# Poisson's ratio, minimum direct gap and mean nearest-neighbour distance of crystals of two elements

The Poisson's ratio, minimum direct gap and mean nearest-neighbour distance below are computed values. We got them with LDA in SIESTA, for 14 crystals of two elements. Don't count the mean atomic mass as a result. It comes from the formula alone.

| crystal | structure | Poisson's ratio | mean atomic mass (u) | minimum direct gap (eV) | mean nearest-neighbour distance (Å) |
|---|---|---|---|---|---|
| BN | rock salt | 0.1495 | 12.4 | 5.81 | 1.735 |
| KC | I4_1/acd | 0.3369 | 25.6 | 3.26 | 2.100 |
| AlP | zinc blende | 0.2715 | 29.0 | 3.49 | 2.358 |
| WS2 | R3m | 0.2000 | 82.7 | 2.01 | 2.392 |
| CuBr | zinc blende | 0.4201 | 71.7 | 0.94 | 2.401 |
| Si3As4 | P-43m | 0.2415 | 54.8 | 0.56 | 2.406 |
| AlAs | zinc blende | 0.2658 | 51.0 | 2.10 | 2.450 |
| Si5Sn3 | P-43m | 0.2432 | 62.1 | 0.54 | 2.458 |
| MgCl2 | CdI2 type | 0.2641 | 31.7 | 5.43 | 2.487 |
| LiCl | rock salt | 0.2156 | 21.2 | 6.79 | 2.488 |
| CdSe | wurtzite | 0.3874 | 95.7 | 0.62 | 2.612 |
| CdTe | zinc blende | 0.3799 | 120.0 | 0.71 | 2.782 |
| GeTe | rock salt | 0.1888 | 100.1 | 0.18 | 2.961 |
| Na3Sb | P6_3/mmc | 0.2407 | 47.7 | 0.50 | 3.053 |

The minimum direct gap runs from 0.18 eV for GeTe up to 6.79 eV for LiCl. Put the minimum direct gap next to the mean atomic mass. Mostly, when one goes up, the other goes down. Here's an exception. The minimum direct gap of WS2, 2.01 eV, is larger than the 0.50 eV of Na3Sb. Even so, the mean atomic mass of WS2 is higher: 82.7 u, where Na3Sb has 47.7 u.